## Volume per atom, minimum optical phonon frequency, density and formation energy of crystals that contain silver

The table below lists volume per atom, minimum optical phonon frequency, density and formation energy for 13 crystals that contain silver, calculated with PBEsol in VASP 6.6.1.

| crystal | volume per atom (Å³) | min. optical phonon at Γ (cm⁻¹) | density (g/cm³) | formation energy (eV/atom) |
|---|---|---|---|---|
| CoAg2 (fluorite) | 17.1 | 136.8 | 8.89 | 0.7767 |
| CuAgPdSb (P3m1) | 17.2 | 68.2 | 9.66 | 0.1032 |
| Ag2AuGe (F-43m) | 17.1 | 91.8 | 11.81 | 0.0301 |
| InAg7S4 (C2/m) | 23.3 | 25.0 | 5.93 | −0.0122 |
| AgSbTe2 (R-3m) | 26.9 | 74.8 | 7.47 | −0.0844 |
| CuAgPdGe (F-43m) | 14.5 | 121.1 | 10.01 | −0.0897 |
| AlCuAg (Imm2) | 14.1 | 142.5 | 7.77 | −0.1306 |
| CsIn2Ag2As3 (P-4m2) | 26.1 | −82.1 | 6.38 | −0.1451 |
| Mg2Cd3Ag3 (P-6m2) | 18.4 | 69.7 | 8.00 | −0.1517 |
| Y2CoAgBi2 (R3m) | 23.5 | 75.5 | 8.96 | −0.5262 |
| Al2CuAgSe4 (I-4) | 22.7 | 39.8 | 4.96 | −0.5820 |
| BaAgBi (P6_3/mmc) | 31.9 | 26.7 | 7.87 | −0.6760 |
| Cs2YAgCl6 (P4/mmm) | 30.8 | 19.8 | 3.64 | −1.8551 |

Among these crystals the minimum optical phonon frequency is highest for AlCuAg (142.5 cm⁻¹) and lowest for CsIn2Ag2As3 (−82.1 cm⁻¹). A higher minimum optical phonon frequency mostly goes together with a smaller volume per atom in this table. AgSbTe2 and InAg7S4 do not follow the tendency. The minimum optical phonon frequency is 74.8 cm⁻¹ for AgSbTe2 and 25.0 cm⁻¹ for InAg7S4, so higher for AgSbTe2, while the volume per atom of AgSbTe2 (26.9 Å³) is larger than that of InAg7S4 (23.3 Å³). A further exception concerns Y2CoAgBi2 and CuAgPdSb. Y2CoAgBi2 has the higher minimum optical phonon frequency of the two (75.5 cm⁻¹ against 68.2 cm⁻¹), yet its volume per atom is larger than that of CuAgPdSb (23.5 Å³ against 17.2 Å³). In the table below, a negative phonon frequency denotes an imaginary frequency. Such a value indicates that the structure is not stable in this form.